### Computed lattice parameter c, electronic permittivity and band gap of selected crystals of space group P-3m1 that contain iodine

For 9 crystals of space group P-3m1 that contain iodine, lattice parameter c, electronic permittivity and band gap were computed at the PBE level using Quantum ESPRESSO and are summarized in the table.

```
crystal   c (Å)  electronic relative permittivity  band gap (eV)
KTlI2      8.59                             3.829           2.97
Sr2H3I     7.69                             4.550           2.10
Na3ICl2   10.38                             2.834           2.95
Cs3Sb2I9  10.64                             5.159           1.55
CsNaI2     8.79                             3.066           3.54
CsKI2      9.13                             2.778           3.77
CsInI2     8.93                             3.916           2.35
CsTlI2     9.01                             3.674           2.87
CsLiI2     8.60                             3.404           3.51
```

- Among the listed crystals, electronic permittivity is highest for Cs3Sb2I9 (5.159) and lowest for CsKI2 (2.778).
- A larger band gap is mostly accompanied by a lower electronic permittivity.
- Compared with Na3ICl2, CsLiI2 has a larger band gap (3.51 eV against 2.95 eV), while its electronic permittivity is higher (3.404 against 2.834).
- The homologous series CsLiI2 3.404, CsNaI2 3.066, CsKI2 2.778 shows a monotonic decrease of electronic permittivity.

Measured band gaps are usually larger than those obtained with PBE.